Films with (010) faces: density of states near the Fermi level, surface energy and mean nearest-neighbour distance

The table lists the density of states near the Fermi level, surface energy and mean nearest-neighbour distance of 12 films with (010) faces. All values were calculated with PBEsol in the unnamed plane-wave code.

| crystal | crystal structure | film | DOS within 0.2 eV of the Fermi level (states/eV per atom) | surface energy (J/m²) | mean nearest-neighbour distance (Å) |
|---|---|---|---|---|---|
| Ge7C(010) | Cm | 9.5 Å | 0.2 | 0.87 | 2.21 |
| PtSi(010) | Pnma | 3.6 Å | 0.6 | 1.38 | 2.43 |
| W3Mo2(010) | Fmmm | 4.5 Å | 0.9 | 3.24 | 2.57 |
| Ta2Mo2AsP3(010) | Cm | 6.6 Å | 0.6 | 2.62 | 2.43 |
| TiTaSi4(010) | Amm2 | 5.3 Å | 0.6 | 2.16 | 2.49 |
| NiCu2Pt(010) | Cm | 5.3 Å | 1.1 | 2.20 | 2.45 |
| ScWO4(010) | Cmmm | 10.4 Å | 0.5 | 0.68 | 1.96 |
| WMoSi3Ge(010) | Amm2 | 9.1 Å | 0.5 | 2.32 | 2.53 |
| HfMoAs2(010) | Imm2 | 5.3 Å | 0.8 | 2.22 | 2.54 |
| HfVO4(010) | Cmmm | 13.2 Å | 0.5 | 0.62 | 1.92 |
| Ni3Ag2Sn2(010) | Cm | 10.0 Å | 0.7 | 1.23 | 2.49 |
| Cu4Pd(010) | I4/m | 7.3 Å | 0.3 | 1.82 | 2.50 |

- The surface energy ranges from 0.62 J/m² for HfVO4(010) to 3.24 J/m² for W3Mo2(010).
- In most pairs of crystals, the one with the higher surface energy also has the larger mean nearest-neighbour distance.
- An exception appears with Ta2Mo2AsP3(010) and Cu4Pd(010). With 2.62 J/m², Ta2Mo2AsP3(010) has the higher surface energy, while Cu4Pd(010) has 1.82 J/m². The mean nearest-neighbour distance of Ta2Mo2AsP3(010), 2.43 Å, is smaller than the 2.50 Å of Cu4Pd(010).
- The 4 crystals that contain molybdenum have a mean surface energy of 2.60 J/m². The others have a mean of 1.37 J/m².